## Substitution energy, change in volume per atom and distance to the site's neighbours in gold-doped crystals

The table lists the substitution energy, change in volume per atom and distance to the site's neighbours of 14 gold-doped crystals. All values were calculated with SevenNet-0 in SevenNet 0.13.0.

| crystal | crystal structure | defect | substitution energy (eV) | change in volume (%) | mean distance to neighbours (Å) |
|---|---|---|---|---|---|
| ErYCu2 | Heusler | Au-doped, cell of 32 atoms | −1.188 | 0.97 | 3.0311 |
| Al | I4/mmm | Au-doped, cell of 36 atoms | −0.647 | −0.11 | 2.8618 |
| MgCu2 | R-3m | Au-doped, −1.5% biaxial strain in the (111) plane, cell of 24 atoms | −0.195 | −0.50 | 2.9003 |
| PdPb2 | I4/mcm | Au-doped, cell of 24 atoms | 0.412 | 1.24 | 3.0652 |
| Al2CdTe4 | I-4 | Au-doped, cell of 35 atoms | 0.668 | −1.02 | 2.7461 |
| FeRh | CsCl type | Au-doped, cell of 32 atoms | 0.845 | 0.16 | 2.6730 |
| PdSe | NiAs type | Au-doped, cell of 36 atoms | 0.848 | 0.72 | 2.7763 |
| PtSn | NiAs type | Au-doped, cell of 32 atoms | 0.867 | 0.72 | 2.8428 |
| Hf2NiPtGe2 | P-4m2 | Au-doped, cell of 24 atoms | 0.939 | 2.80 | 2.6935 |
| PdPtSi | I-4m2 | Au-doped, +3% biaxial strain in the (001) plane, cell of 24 atoms | 1.031 | 0.63 | 2.7531 |
| Al3Rh | P4/mmm | Au-doped, cell of 32 atoms | 1.517 | 1.11 | 2.7606 |
| MnPt3 | Cu3Au type | Au-doped, cell of 32 atoms | 1.640 | 0.65 | 2.8299 |
| Ca3PbF8 | P4/mmm | Au-doped, cell of 48 atoms | 4.789 | −0.71 | 2.5257 |
| MgRh2O4 | spinel | Au-doped, cell of 56 atoms | 5.711 | 1.04 | 2.2355 |

Au-doped PdPb2 has the largest distance to the site's neighbours in the table, 3.0652 Å. Au-doped MgRh2O4 has the smallest, 2.2355 Å. Crystals with a higher substitution energy mostly have a smaller distance to the site's neighbours. Au-doped MnPt3 and Au-doped FeRh go against this trend. Au-doped MnPt3 has the higher substitution energy of the two, 1.640 eV against 0.845 eV. Yet its distance to the site's neighbours is larger: 2.8299 Å against 2.6730 Å. The 3 crystals that contain rhodium have a mean distance to the site's neighbours of 2.5564 Å. The others have a mean of 2.8205 Å. Defects here are neutral. Their energies refer to the pure elements as the source and sink of atoms.